Below are calculated values of the density and volume per atom for 11 crystals that contain titanium. The method is PBE, and the program is VASP 6.6.1. The mean atomic mass follows directly from the formula. No calculation is needed for it.

| crystal | structure | density (g/cm³) | mean atomic mass (u) | volume per atom (Å³) |
|---|---|---|---|---|
| TiNi3Si4 | Pm | 5.45 | 42.04 | 12.82 |
| Li2TiO2 | I4/mmm | 3.84 | 18.75 | 8.10 |
| Ti2BiO3 | P-3m1 | 5.92 | 58.79 | 16.48 |
| Ca2TiSiP4 | P-42m | 2.27 | 35.00 | 25.63 |
| TiMoSi4 | Cmmm | 5.10 | 42.69 | 13.89 |
| TiSi2 | Pmmm | 3.36 | 34.68 | 17.13 |
| Ti2Al | P4/mmm | 3.91 | 40.91 | 17.38 |
| TiTa2 | Pn-3m | 8.99 | 136.59 | 25.24 |
| TiPt5 | P4/mmm | 17.23 | 170.54 | 16.44 |
| ScTiTe3 | P4/mmm | 5.37 | 95.12 | 29.43 |
| TiSi6 | P6/mmm | 2.95 | 30.91 | 17.39 |

Of all crystals in the table, ScTiTe3 has the largest volume per atom, at 29.43 Å³. The smallest volume per atom belongs to Li2TiO2, at 8.10 Å³. No clear link between the density and the volume per atom can be seen here.

To obtain the density in g/cm³, the mean atomic mass in u is divided by the volume per atom in Å³. The result is then multiplied by 1.6605. For Li2TiO2 and Ti2Al, the density is nearly the same, 3.84 g/cm³ against 3.91 g/cm³. The volume per atom differs clearly, 8.10 Å³ against 17.38 Å³.